The following table contains the formation energy and mean nearest-neighbour distance of 10 crystals that contain niobium. None of the values are measured. They were obtained from calculations with PBE in Quantum ESPRESSO.

| crystal | structure | formation energy (eV/atom) | mean nearest-neighbour distance (Å) |
|---|---|---|---|
| RbNbO3 | P4mm | -2.5044 | 2.10 |
| Ta5NbC6 | C2/m | -0.6551 | 2.23 |
| Nb2CN | I4/mmm | -0.8115 | 2.21 |
| Nb2AsP | Pc | -0.8472 | 2.57 |
| Nb3VN4 | P-6m2 | -1.1282 | 2.19 |
| TaNbAsP | Imm2 | -0.7994 | 2.56 |
| Nb5VSn2 | P-4m2 | -0.1356 | 2.69 |
| Sr2NbAgO6 | Fm-3m | -2.0981 | 2.17 |
| NbMo4 | I4/mmm | 0.2831 | 2.66 |
| TiNbO4 | Pmn2_1 | -2.7882 | 1.99 |

The formation energy and the mean nearest-neighbour distance tend to rise together: most crystals with a higher formation energy also have a larger mean nearest-neighbour distance. Not every pair follows this rule. With -0.6551 eV/atom against -0.8472 eV/atom, Ta5NbC6 has a higher formation energy than Nb2AsP, but its mean nearest-neighbour distance is smaller: 2.23 Å compared with 2.57 Å. In this set, Nb5VSn2 stands at the top in mean nearest-neighbour distance, with 2.69 Å, and TiNbO4 at the bottom, with 1.99 Å.